## Films that contain antimony: electron affinity, minimum direct gap and ionisation energy

The table covers 8 films that contain antimony. Their electron affinity, minimum direct gap and ionisation energy were not measured but calculated, using PBE+D4 as implemented in CP2K. Before these calculations, all structures were relaxed with PBEsol.

| crystal | crystal structure | film | electron affinity (eV) | minimum direct gap (eV) | ionisation energy (eV) |
|---|---|---|---|---|---|
| AlGa3Sb4(010) | Cm | 4.3 Å | 3.805 | 1.35 | 4.865 |
| AlSb(110) | zinc blende | 13.1 Å | 4.277 | 1.27 | 4.928 |
| Al3Ga2SbAs4(11-20) | R3m | 8.1 Å | 4.153 | 1.26 | 5.055 |
| Ga3In3SbAs5(100) | – | 12 Å, Sb at the surface | 3.889 | 0.96 | 4.847 |
| In5Sb2As3(100) | I-4m2 | 4.4 Å | 3.792 | 0.96 | 4.748 |
| Ga2InSb2As(11-20) | P3m1 | 8.6 Å | 3.799 | 0.94 | 4.551 |
| GaInSb2(11-20) | R3m | 8.9 Å | 3.826 | 0.93 | 4.497 |
| Sr4Sb2O(100) | I4/mmm | 4.9 Å | 2.127 | 0.86 | 2.986 |

Where the minimum direct gap was larger, the ionisation energy was mostly higher too. An example that did not follow was AlGa3Sb4(010) against Al3Ga2SbAs4(11-20). The minimum direct gap was 1.35 eV for AlGa3Sb4(010) and 1.26 eV for Al3Ga2SbAs4(11-20), yet the ionisation energy of AlGa3Sb4(010) (4.865 eV) was lower than that of Al3Ga2SbAs4(11-20) (5.055 eV).